**Calculated defect formation energy, maximum shift of a host atom and outward shift of the neighbours of point defects in crystals that contain sulfur**

The table covers 10 point defects in crystals that contain sulfur. Each row gives defect formation energy, maximum shift of a host atom and outward shift of the neighbours as calculated with PET-OMat-S, using UPET 0.3.1.

| crystal | crystal structure | defect | defect formation energy (eV) | max. shift of a host atom (Å) | mean outward shift of neighbours (Å) |
|---|---|---|---|---|---|
| CdHgSeS | R3m | Hg-on-Cd antisite, cell of 28 atoms | 0.92 | 0.0 | 0.0 |
| Zr2SiGeS2 | P-4m2 | Zr vacancy, cell of 23 atoms | 4.08 | 0.1 | 0.0 |
| Zn2SeS | P3m1 | Zn vacancy (site 6 of 6), cell of 35 atoms | 2.88 | 0.2 | -0.1 |
| PbSnS2 | Amm2 | Pb-on-S antisite (5-fold site), cell of 24 atoms | 2.30 | 0.2 | 0.1 |
| ZnHgS2 | R3m | Zn-on-Hg antisite, cell of 28 atoms | -1.49 | 0.2 | -0.2 |
| Mg6TeSe3S2 | P3m1 | Mg vacancy (next to 3 Se and 1 Te), cell of 47 atoms | 4.00 | 0.3 | -0.1 |
| Sn3TeSeS | P3m1 | Sn vacancy (next to 3 S and 3 Se), cell of 23 atoms | 0.62 | 0.3 | 0.2 |
| NaSbSeS | R3m | Se-on-Na antisite, cell of 28 atoms | 2.91 | 0.4 | 0.1 |
| Sc2ZnS4 | spinel | S vacancy, cell of 27 atoms | 3.49 | 1.2 | -0.2 |
| Cd2HgS3 | P3m1 | Hg-on-S antisite (site 1 of 6), cell of 36 atoms | 1.61 | 1.3 | 0.2 |

In this table, the outward shift of the neighbours does not follow the maximum shift of a host atom in any clear way. Of all the crystals here, the Hg-on-S antisite in Cd2HgS3 comes out with the largest maximum shift of a host atom (1.3 Å), while the Hg-on-Cd antisite in CdHgSeS has the smallest (0.0 Å).

The defects are neutral, and their energies refer to atoms exchanged with the pure elements.